Films that contain aluminium: ionisation energy and mean nearest-neighbour distance

The table below lists the ionisation energy and mean nearest-neighbour distance of 11 films that contain aluminium, all calculated with PBE in the unnamed plane-wave code.

\begin{tabular}{lrrrr}
\hline
crystal & crystal structure & film & ionisation energy (eV) & mean nearest-neighbour distance (Å) \\
\hline
AlInBiAs(11-20) & R3m & 6.7 Å & 4.6 & 2.596 \\
AlGa2In2Sb5(11-20) & R3m & 4.5 Å & 4.9 & 2.700 \\
AlInCu2O4(10-10) & P-3m1 & 10.8 Å & 4.9 & 1.901 \\
Al5Ga5In5As9P6(010) & – & 10 Å, P at the surface & 5.1 & 2.462 \\
Al5GaAs6(10-10) & P31m & 18.2 Å & 5.2 & 2.462 \\
AlBN2(11-20) & P3m1 & 5.7 Å & 5.3 & 1.586 \\
AlGaIn2P4(11-20) & P3m1 & 8.1 Å & 5.5 & 2.418 \\
Al2Ga2InAs2P3(010) & Cm & 4.0 Å & 5.6 & 2.360 \\
Al2O3(100) & Pbcn & 7.1 Å & 6.1 & 1.832 \\
ScAlO3(11-20) & R3c & 10.2 Å & 6.7 & 1.898 \\
AlGaO3(100) & C2/m & 17.9 Å & 7.1 & 1.821 \\
\hline
\end{tabular}

The ionisation energy ranges from 4.6 eV for AlInBiAs(11-20) up to 7.1 eV for AlGaO3(100). A larger mean nearest-neighbour distance mostly goes with a lower ionisation energy in this table, although the trend is not strict.

Not all crystals follow this pattern. The mean nearest-neighbour distance is larger for ScAlO3(11-20) (1.898 Å) than for AlBN2(11-20) (1.586 Å), whereas the ionisation energy of ScAlO3(11-20) (6.7 eV) is higher than that of AlBN2(11-20) (5.3 eV). AlInCu2O4(10-10) and ScAlO3(11-20) are almost twins in mean nearest-neighbour distance (1.901 Å and 1.898 Å) but not in ionisation energy, where they reach 4.9 eV and 6.7 eV.